Let's start with the table. It holds the maximum gap near the Fermi level, change in volume per atom and distance to the site's neighbours of 19 point defects in crystals that contain zinc, all computed with PBEsol in the unnamed code.

| crystal | crystal structure | defect | max. gap near the Fermi level (eV) | change in volume (%) | mean distance to neighbours (Å) |
|---|---|---|---|---|---|
| ScZnInO4 | R3m | Ge-doped, cell of 28 atoms | 1.47 | -1.23 | 2.0069 |
| ZnS | P6_3mc | Se-doped, cell of 36 atoms | 1.23 | 1.91 | 2.6225 |
| Mg2ZnO3 | P-3m1 | Li-doped, cell of 54 atoms | 3.30 | -0.55 | 2.1598 |
| Mg2Zn2Hg3Te7 | Cm | 7.14% Sb | 0.32 | -0.33 | 2.6990 |
| MgZnGe2O6 | R3 | Bi-doped, cell of 40 atoms | 2.32 | 5.33 | 2.2316 |
| BaZn2O3 | Immm | 10% In | 1.24 | 3.10 | 2.1545 |
| ZnSiO3 | R-3 | 25% Sn | 3.00 | 6.81 | 2.0275 |
| ZnO | zinc blende | 3.7% Pb | 0.62 | 2.21 | 2.2697 |
| MgZnCd2S4 | Pm | 12.5% Cl, −1.2% biaxial strain in the (001) plane | 1.20 | 3.82 | 2.8867 |
| ZnTe | zinc blende | 3.7% Cl | 0.96 | 0.15 | 2.6384 |
| ZnGa2S4 | P-42m | Cd-doped, cell of 28 atoms | 1.93 | 2.15 | 2.4870 |
| InGaZnO4 | R3m | Pt-doped, cell of 28 atoms | 1.10 | 1.66 | 2.0349 |
| Mg2Zn3S5 | R3m | 20% Br | 1.31 | 9.03 | 2.7637 |
| MgZnCd2Te4 | Amm2 | Bi-doped, cell of 32 atoms | 0.61 | 0.45 | 2.7969 |
| MgZn2Te3 | Imm2 | Al-doped, cell of 30 atoms | 1.44 | 1.50 | 2.6734 |
| MgZn4O5 | I4/mmm | Ga-doped, cell of 50 atoms | 1.10 | 0.96 | 2.0358 |
| ZnIn2Se4 | I-4 | Al-doped, +0.75% biaxial strain in the (001) plane, cell of 35 atoms | 0.93 | 0.90 | 2.4243 |
| Mg2Zn3CdO6 | P3m1 | 8.33% Ga | 1.04 | 0.65 | 2.0486 |
| Cu2ZnSnSe4 | I-4 | Al-doped, cell of 32 atoms | 0.28 | 2.19 | 2.4307 |

Knowing the maximum gap near the Fermi level of a crystal here doesn't let you guess its change in volume per atom. There is no clear pattern between them.